Calculated electron affinity, band gap and ionisation energy of films with (010) faces that contain nitrogen

For 6 films with (010) faces that contain nitrogen, electron affinity, band gap and ionisation energy were calculated with PBEsol using Quantum ESPRESSO. The results are given below.

| crystal | crystal structure | film | electron affinity (eV) | band gap (eV) | ionisation energy (eV) |
|---|---|---|---|---|---|
| GaIn3N4(010) | Cm | 8.6 Å | 4.895 | 0.557 | 5.452 |
| GaInN2(010) | – | 12 Å, In at the surface | 4.637 | 0.517 | 5.154 |
| ScAl2InN4(010) | – | 12 Å, Sc at the surface | 2.326 | 1.281 | 3.608 |
| Mg2Be4P3N(010) | Cm | 5.3 Å | 4.203 | 0.708 | 4.911 |
| ScAlIn2N4(010) | – | 9 Å, Al at the surface | 4.001 | 0.811 | 4.812 |
| AlB3PN3(010) | Cm | 5.6 Å | 3.729 | 1.642 | 5.372 |

A larger electron affinity mostly goes with a smaller band gap in this table. GaIn3N4(010) and GaInN2(010) do not follow this tendency. GaIn3N4(010) has the larger electron affinity (4.895 eV against 4.637 eV), but its band gap is larger (0.557 eV against 0.517 eV). The band gap ranges from 0.517 eV for GaInN2(010) to 1.642 eV for AlB3PN3(010). The 3 crystals that contain aluminium have a mean band gap of 1.245 eV. For the others the mean is 0.594 eV.